Table of mean nearest-neighbour distance, formation energy and lattice parameter c for crystals of space group P-31c that contain oxygen

Each row is one of 8 crystals of space group P-31c that contain oxygen. The columns hold mean nearest-neighbour distance, formation energy and lattice parameter c. The values come from PBEsol calculations run in VASP.

| crystal | mean nearest-neighbour distance (Å) | formation energy (eV/atom) | c (Å) |
|---|---|---|---|
| Sn6O | 2.4852 | -0.22 | 10.76 |
| Ge6O | 2.3307 | 0.05 | 9.40 |
| Si6O | 2.2567 | 0.07 | 8.39 |
| Ru3O | 2.2251 | 0.02 | 10.43 |
| W3O | 2.1891 | -0.10 | 9.47 |
| Mo3O | 2.1554 | -0.33 | 9.74 |
| LaCrTeO6 | 2.0059 | -2.17 | 10.33 |
| Cr3O | 1.9813 | -0.46 | 8.91 |

The formation energy ranges from -2.17 eV/atom for LaCrTeO6 to 0.07 eV/atom for Si6O. The mean nearest-neighbour distances mostly follow the formation energies. A crystal with a higher formation energy usually has a larger mean nearest-neighbour distance. Si6O and Sn6O are one exception to this. The formation energy of Si6O is higher (0.07 eV/atom against -0.22 eV/atom). Its mean nearest-neighbour distance is smaller (2.2567 Å against 2.4852 Å). The series Si6O 0.07 eV/atom, Ge6O 0.05 eV/atom, Sn6O -0.22 eV/atom replaces one element by the next one down its group. Each step lowers the formation energy.